This page collects calculated ionisation energy, band gap, mean nearest-neighbour distance and surface energy for 8 films with (100) faces that contain oxygen. The calculations were carried out in CP2K at the PBE level.

```
crystal      crystal structure    film  ionisation energy (eV)  band gap (eV)  mean nearest-neighbour distance (Å)  surface energy (J/m²)
ZrSiO4(100)              I-4m2   5.6 Å                     6.0          3.096                                1.778                   0.60
GeO2(100)               rutile  11.1 Å                     8.2          1.557                                1.883                   0.80
GeSnO4(100)               Cmmm  12.9 Å                     8.0          0.435                                1.938                   0.95
NbGaO4(100)               Cmmm   6.5 Å                     7.6          1.676                                1.864                   1.01
ZrO2(100)             P4_2/mnm   9.8 Å                     7.7          3.882                                2.017                   1.04
SnO2(100)               rutile   9.7 Å                     8.1          1.087                                2.075                   1.09
TiO2(100)                 Pbcn   6.8 Å                     7.8          2.468                                1.844                   1.10
HfO2(100)             P4_2/nmc  12.4 Å                     5.6          3.722                                2.040                   1.47
```

- In general, the band gap is smaller where the ionisation energy is higher.
- An exception is found for GeO2(100) and GeSnO4(100): the ionisation energy of GeO2(100) is higher (8.2 eV against 8.0 eV), yet its band gap is larger (1.557 eV against 0.435 eV).
- Among the listed crystals, the band gap is largest for ZrO2(100), at 3.882 eV, and smallest for GeSnO4(100), at 0.435 eV.